Volume per atom, Fermi velocity and elastic constant C44 across crystals with the bcc structure

The rows hold 9 crystals with the bcc structure. Their volume per atom, Fermi velocity and elastic constant C44 are calculated values, obtained with PBE in VASP.

```
crystal	volume per atom (Å³)	mean Fermi velocity (×10⁵ m/s)	C44 (GPa)
Rb	90.71	7.3	2
Ba	63.08	3.7	10
Tl	31.38	12.1	9
Sc	24.87	2.3	32
Mg	22.80	11.4	31
Pd	15.44	4.5	94
Ru	14.23	3.6	172
Cr	11.39	5.3	98
Co	11.04	3.2	131
```

Sort the rows by elastic constant C44, and the volume per atom mostly falls. Ba breaks the tendency. With 10 GPa, its elastic constant C44 is higher than the 9 GPa of Tl. Its volume per atom of 63.08 Å³ is larger than the 31.38 Å³ of Tl. No crystal in the table exceeds Ru in elastic constant C44, at 172 GPa. None falls below Rb, at 2 GPa.